The table lists the effective hole masses of 14 crystals that contain oxygen, calculated with PBEsol in Quantum ESPRESSO. No calculation is needed for the mean atomic mass, which follows from the formula.

| crystal | structure | mean atomic mass (u) | hole mass (mₑ) |
|---|---|---|---|
| Li5AsO | F-43m | 17.9 | 0.222 |
| TiZnO3 | R-3 | 32.2 | 1.404 |
| LaScAl2O6 | P4/mmm | 33.4 | 0.828 |
| GeO2 | P4_2/mnm | 34.9 | 1.282 |
| NaLiHfMoO6 | R3 | 40.0 | 2.441 |
| MgZn3Cd2O6 | P1 | 45.1 | 0.379 |
| BaTiO3 | C222_1 | 46.6 | 2.028 |
| HfTiO4 | Pc | 48.4 | 1.152 |
| Sc2ZrPbO6 | I-42m | 48.4 | 1.356 |
| GeSb2O5 | Cmc2_1 | 49.5 | 2.297 |
| IClO | R-3 | 59.4 | 1.156 |
| HfO2 | fluorite | 70.2 | 0.716 |
| LaHfNO2 | I2_12_12_1 | 72.7 | 1.148 |
| Ba2TaBiO6 | Fm-3m | 76.1 | 0.357 |

No crystal in the table exceeds the effective hole mass of NaLiHfMoO6 (2.441 mₑ), and none falls below that of Li5AsO (0.222 mₑ). Across these crystals, the effective hole mass gives no clear indication of the mean atomic mass. HfTiO4 and LaHfNO2 have nearly the same effective hole mass, 1.152 mₑ and 1.148 mₑ, but clearly different values of mean atomic mass, 48.4 u and 72.7 u.